### Table of electron affinity, minimum direct gap and ionisation energy for films with (11-20) faces

The electron affinity, minimum direct gap and ionisation energy of 13 films with (11-20) faces are given below. These values come from calculations with PBE+D3 in GPAW. The geometries used here come from an earlier relaxation with PBE.

| crystal | crystal structure | film | electron affinity (eV) | minimum direct gap (eV) | ionisation energy (eV) |
|---|---|---|---|---|---|
| Sr2IBrCl2(11-20) | R3m | 4.8 Å | 2.263 | 4.091 | 6.354 |
| ZnS(11-20) | wurtzite | 7.7 Å | 3.605 | 2.671 | 6.276 |
| AlH3(11-20) | R-3c | 6.7 Å | 4.228 | 2.576 | 6.499 |
| MgZnCdTe3(11-20) | P3m1 | 4.5 Å | 3.268 | 2.322 | 5.590 |
| AlB3N4(11-20) | P3m1 | 6.8 Å | 3.114 | 2.272 | 5.364 |
| Cd2TeSe(11-20) | P3m1 | 9.1 Å | 4.136 | 1.460 | 5.596 |
| GaInAsP(11-20) | P3m1 | 6.2 Å | 4.309 | 1.418 | 5.392 |
| Mg2AsI(11-20) | R3m | 6.7 Å | 3.581 | 1.392 | 4.969 |
| CuAgCl2(11-20) | P3m1 | 7.9 Å | 4.090 | 1.360 | 5.450 |
| Al2SbAs(11-20) | R3m | 8.5 Å | 3.953 | 1.332 | 4.912 |
| AlGaSbP(11-20) | R3m | 8.3 Å | 4.058 | 1.168 | 5.019 |
| CdHgTeSe(11-20) | P3m1 | 11.4 Å | 4.384 | 0.871 | 5.255 |
| GePb3C2(11-20) | P3m1 | 4.0 Å | 4.036 | 0.603 | 4.506 |

The ionisation energy ranges from 4.506 eV for GePb3C2(11-20) to 6.499 eV for AlH3(11-20). So AlH3(11-20) has the highest value, and GePb3C2(11-20) has the lowest. There is a general trend between the ionisation energy and the minimum direct gap. It is not strict, but a higher ionisation energy mostly means a larger minimum direct gap. An example against the trend is CuAgCl2(11-20) compared with AlB3N4(11-20). With 5.450 eV against 5.364 eV, CuAgCl2(11-20) has the higher ionisation energy. Its minimum direct gap, however, is smaller: 1.360 eV against 2.272 eV. Take Sr2IBrCl2(11-20) (ionisation energy 6.354 eV) and ZnS(11-20) (ionisation energy 6.276 eV). These values are close. The minimum direct gaps, 4.091 eV and 2.671 eV, are not.